The table lists the mean nearest-neighbour distance and Fermi velocity of 8 crystals of space group R-3m that contain molybdenum, calculated with PBEsol in VASP 6.6.1. One column is not a calculated result: the mean atomic mass, which is fixed by the formula.

```
crystal  mean nearest-neighbour distance (Å)  mean Fermi velocity (×10⁵ m/s)  mean atomic mass (u)
WMo                                   2.7220                             6.8                139.90
IrMo                                  2.7325                             6.4                144.09
AlMo                                  2.7627                             5.8                 61.47
TaMo                                  2.7271                             5.7                138.45
HfMoC2                                2.2108                             5.2                 74.62
LiMoC2                                2.1356                             4.4                 31.73
Mo2N                                  2.1285                             4.1                 68.64
MnMo                                  2.6242                             3.7                 75.44
```

At the top of the range of Fermi velocity is WMo with 6.8 ×10⁵ m/s. At the bottom is MnMo with 3.7 ×10⁵ m/s. A larger mean nearest-neighbour distance mostly goes with a higher Fermi velocity in this table. Compare AlMo with WMo. The mean nearest-neighbour distance of AlMo is larger (2.7627 Å against 2.7220 Å), while its Fermi velocity is lower (5.8 ×10⁵ m/s against 6.8 ×10⁵ m/s).